Distance to the site's neighbours and maximum atomic spin moment for a set of point defects in crystals that contain lead

The following table gives distance to the site's neighbours and maximum atomic spin moment for each of 10 point defects in crystals that contain lead, as calculated at the PBEsol level in GPAW.

```
crystal     crystal structure                                                               defect  mean distance to neighbours (Å)  max. spin moment of an atom (μB)
GePbB2O6                  R-3                                           Zn-doped, cell of 40 atoms                            1.930                               0.1
Li4PbSe2I2             P4/mmm                                                               25% Sb                            2.771                               0.2
ZrTiPb2O6                P4mm                                                              8.33% N                            2.180                               0.2
PbCl2                       –                                                      4.17% Te, sheet                            3.096                               0.3
CaPbF4                 P2_1/m                                                              12.5% O                            2.296                               0.3
Ti2SnPbO6                P4mm                                                              16.7% F                            1.989                               0.5
SrTi2PbO6                P4mm                                                             16.7% Cl                            2.375                               0.6
PbF2                     Immm  Cu-doped, +1.6% biaxial strain in the (110) plane, cell of 24 atoms                            2.458                               0.7
Si3PbC4                  P3m1                                           Fe-doped, cell of 32 atoms                            1.905                               1.4
BaFe2PbO6              P4/mmm                                                              16.7% F                            2.192                               2.9
```

Among these crystals, BaFe2PbO6 with 16.7% F has the largest maximum atomic spin moment (2.9 μB), while Zn-doped GePbB2O6 has the smallest (0.1 μB). Comparing the distance to the site's neighbours with the maximum atomic spin moment across the table reveals no consistent pattern. A similar distance to the site's neighbours does not imply a similar maximum atomic spin moment here. For ZrTiPb2O6 with 8.33% N the distance to the site's neighbours is 2.180 Å and the maximum atomic spin moment 0.2 μB, for BaFe2PbO6 with 16.7% F the distance to the site's neighbours is 2.192 Å and the maximum atomic spin moment 2.9 μB.